The density and volume per atom of 8 crystals of space group P4/mmm were computed at the PBE level with VASP 6.6.1. The table below collects the results. The mean atomic mass required no calculation. It was determined from the formula of each crystal.

| crystal | density (g/cm³) | mean atomic mass (u) | volume per atom (Å³) |
|---|---|---|---|
| HfBr | 10.5 | 129 | 20.4 |
| MgSnN | 5.6 | 52 | 15.5 |
| DyBe2F2 | 5.6 | 44 | 13.1 |
| Mn2RuSe4 | 4.9 | 75 | 25.4 |
| Ba2Br | 3.9 | 118 | 49.8 |
| CaZr | 3.9 | 66 | 28.3 |
| HfSeS4 | 3.8 | 64 | 27.8 |
| BaS4 | 2.7 | 53 | 32.5 |

A higher density generally went together with a smaller volume per atom. HfBr and DyBe2F2 did not follow this tendency. HfBr had the higher density of the two (10.5 g/cm³ against 5.6 g/cm³), but its volume per atom of 20.4 Å³ was larger than the 13.1 Å³ of DyBe2F2.

Its mean atomic mass of 129 u, against 44 u for DyBe2F2, made HfBr the denser crystal even though its volume per atom was larger. The largest volume per atom was found for Ba2Br, at 49.8 Å³. The smallest volume per atom belonged to DyBe2F2, at 13.1 Å³.